Calculations with GPAW 26.7.0 at the r2SCAN level furnish the surface energy, band gap and ionisation energy of the 7 films with (100) faces collected in the following table.

| crystal | crystal structure | film | surface energy (J/m²) | band gap (eV) | ionisation energy (eV) |
|---|---|---|---|---|---|
| HfO2(100) | P4_2/nmc | 8.9 Å | 1.75 | 3.7 | 5.33 |
| CdSeO4(100) | Pmn2_1 | 13.1 Å | 0.45 | 2.8 | 8.24 |
| Cd2SeS(100) | Pmn2_1 | 8.6 Å | 0.40 | 1.9 | 6.12 |
| Al2InP3(100) | Imm2 | 7.9 Å | 0.90 | 1.8 | 5.87 |
| GaTlTe2(100) | I4/mcm | 8.4 Å | 0.18 | 1.1 | 5.66 |
| GaTlSe2(100) | I4/mcm | 11.9 Å | 0.21 | 1.0 | 6.00 |
| RbAuI3(100) | C2/m | 11.7 Å | 0.13 | 0.9 | 5.38 |

The ionisation energy ranges from 5.33 eV for HfO2(100) to 8.24 eV for CdSeO4(100). One looks in vain here for a systematic link between the band gap and the ionisation energy. For the other crystals the mean ionisation energy is 5.56 eV, while for the 3 that contain selenium it is 6.79 eV.